The formation energy and volume per atom in the following table were computed in VASP with PBE, for 12 crystals that contain bismuth. The mean atomic mass is given by the formula alone, so it is not a calculated result.

\begin{tabular}{lrrr}
\hline
crystal & formation energy (eV/atom) & volume per atom (Å³) & mean atomic mass (u) \\
\hline
AuBi2 (P6/mmm) & 0.213 & 27.87 & 205.0 \\
CoPd3Bi4 (Cmc2\_1) & -0.123 & 21.27 & 151.8 \\
NaLuBiI (P4/mmm) & -0.875 & 31.42 & 133.5 \\
Mn2BiI (P-6m2) & 0.199 & 26.66 & 111.4 \\
Sr2Pb2BiAs2Cl3 (Cm) & -1.075 & 31.00 & 105.5 \\
YBi2IO4 (P4/mmm) & -1.965 & 18.93 & 87.2 \\
KTi2BiSe6 (P4/mmm) & -0.710 & 25.71 & 81.8 \\
AlBi3O6 (Cm) & -1.520 & 15.05 & 75.0 \\
InFeBi2O6 (R3) & -1.273 & 14.03 & 68.5 \\
Rb2LiBiCl6 (P4/mmm) & -1.540 & 32.32 & 60.0 \\
LuScAlBiO6 (R3) & -2.758 & 12.39 & 55.2 \\
Li2BiSbO6 (R3) & -1.447 & 12.46 & 44.1 \\
\hline
\end{tabular}

- Crystals with a higher mean atomic mass mostly have a higher formation energy as well.
- Compare YBi2IO4 and InFeBi2O6: the mean atomic mass is higher for YBi2IO4 (87.2 u, against 68.5 u), but the formation energy is lower (-1.965 eV/atom, against -1.273 eV/atom).
- AuBi2 has the highest formation energy in the table, 0.213 eV/atom, and LuScAlBiO6 the lowest, -2.758 eV/atom.
- For the 5 crystals that contain oxygen, the average formation energy is -1.793 eV/atom. For all the others it is -0.559 eV/atom.